This table holds calculated maximum atomic spin moments for 11 crystals that contain oxygen. The method was WC, and the program Quantum ESPRESSO. Structural relaxation had been carried out earlier with PBE, not with the method of these calculations. The mean atomic mass in the table is not a result of the calculations. It follows directly from the chemical formula.

```
crystal    structure  mean atomic mass (u)  max. spin moment of an atom (μB)
Li2CuO2         Immm                 21.88                              0.00
VPO4            Cmcm                 24.32                              1.50
Al2CuO4       spinel                 25.93                              0.62
VCrO4         I4_1md                 27.82                              2.04
MgCoO2          P3m1                 28.81                              2.38
Al4CdCuO8      F-43m                 29.42                              0.59
VCrO3            R32                 30.19                              2.16
MnFe5O8        F-43m                 33.01                              3.52
CdFe5O8        F-43m                 37.12                              3.63
AlFeBi2O6         R3                 59.68                              3.71
Ba2LaRuO6        R-3                 61.06                              1.53
```

- As a tendency, the crystals whose mean atomic mass is higher also show a larger maximum atomic spin moment.
- Against the tendency, Ba2LaRuO6 shows a higher mean atomic mass than MgCoO2 (61.06 u against 28.81 u) together with a smaller maximum atomic spin moment (1.53 μB against 2.38 μB).
- Averaged over the 3 crystals that contain iron, the maximum atomic spin moment is 3.62 μB, against 1.35 μB for the remaining crystals.
- The maximum atomic spin moment ranges from 0.00 μB for Li2CuO2 to 3.71 μB for AlFeBi2O6.